# Crystals with the half-Heusler structure: calculated minimum optical phonon frequency, maximum zone-centre phonon frequency without LO shift and lattice parameter a

Calculated values of the minimum optical phonon frequency, maximum zone-centre phonon frequency without LO shift and lattice parameter a are reported here for 14 crystals with the half-Heusler structure. All calculations were carried out in Quantum ESPRESSO 7.5 at the PBEsol level.

```
crystal  min. optical phonon at Γ (cm⁻¹)  max. phonon at Γ, no LO shift (cm⁻¹)  a (Å)
MgInSb                                96                                 146.8   7.01
ScPdSb                               175                                 218.6   6.29
ZrAlAu                               195                                 257.8   6.25
HfNiPb                               142                                 214.8   6.14
NbRuSb                               189                                 233.3   6.12
AlAgGe                               116                                 224.7   6.11
HfIrAs                               176                                 179.1   6.08
NbFeSb                               211                                 271.2   5.89
TiIrAs                               205                                 253.6   5.88
ZnAlPt                               179                                 264.0   5.87
VMoSi                                168                                 286.5   5.81
TiCoSi                               214                                 319.6   5.51
LiCdN                                295                                 336.9   5.31
NaZnN                                225                                 405.3   5.27
```

The largest lattice parameter a in the table is found for MgInSb (7.01 Å), the smallest for NaZnN (5.27 Å). Where the maximum zone-centre phonon frequency without LO shift is higher, the lattice parameter a is mostly smaller. One exception is given by ZrAlAu, whose maximum zone-centre phonon frequency without LO shift (257.8 cm⁻¹) is higher than that of HfIrAs (179.1 cm⁻¹) while its lattice parameter a (6.25 Å) is larger than that of HfIrAs (6.08 Å). The 4 crystals that contain antimony have a mean lattice parameter a of 6.33 Å. For the others, the mean is 5.82 Å.